### Computed maximum atomic spin moment and distance to the site's neighbours for zirconium-doped crystals

The table below lists the maximum atomic spin moment and distance to the site's neighbours of 16 zirconium-doped crystals, all calculated with PBEsol in VASP.

```
crystal,crystal structure,defect,max. spin moment of an atom (μB),mean distance to neighbours (Å)
LuH3O3,P6_3,"Zr-doped, cell of 28 atoms",0.044,2.46
NbPO5,P4/nmm,"Zr-doped, cell of 28 atoms",0.284,2.04
Li2NbBiO6,R-3,"Zr-doped, cell of 40 atoms",0.056,2.07
LuYF6,P2/m,"Zr-doped, cell of 32 atoms",0.735,2.22
YTaO4,P2/c,"Zr-doped, cell of 24 atoms",0.166,2.12
Ta2O5,Pbam,"Zr-doped, cell of 28 atoms",0.124,2.03
TaFePb2O6,Fm-3m,"Zr-doped, cell of 40 atoms",3.891,2.05
TaVO5,Pnma,"Zr-doped, cell of 28 atoms",0.189,2.07
ScAl3O6,R3,"Zr-doped, cell of 40 atoms",0.469,2.15
Ca2Nb2O7,Fd-3m,"Zr-doped, cell of 44 atoms",0.192,2.07
La3ScO6,R3,"Zr-doped, cell of 30 atoms",0.342,2.19
Li2TaNbO6,R3,"Zr-doped, cell of 40 atoms",0.067,2.08
Na2TaNbO6,R3,"Zr-doped, cell of 40 atoms",0.084,2.09
LiNbO3,R-3,"Zr-doped, cell of 40 atoms",0.068,2.09
Sc2AlGaO6,R3,"Zr-doped, cell of 40 atoms",0.249,2.13
TbYFe4,F-43m,"Zr-doped, cell of 24 atoms",5.706,2.93
```

The maximum atomic spin moment and the distance to the site's neighbours vary largely independently of each other across the table. The maximum atomic spin moment ranges from 0.044 μB for Zr-doped LuH3O3 to 5.706 μB for Zr-doped TbYFe4. Splitting the table, we find a mean maximum atomic spin moment of 2.202 μB for the 3 crystals that contain yttrium and of 0.466 μB for all others.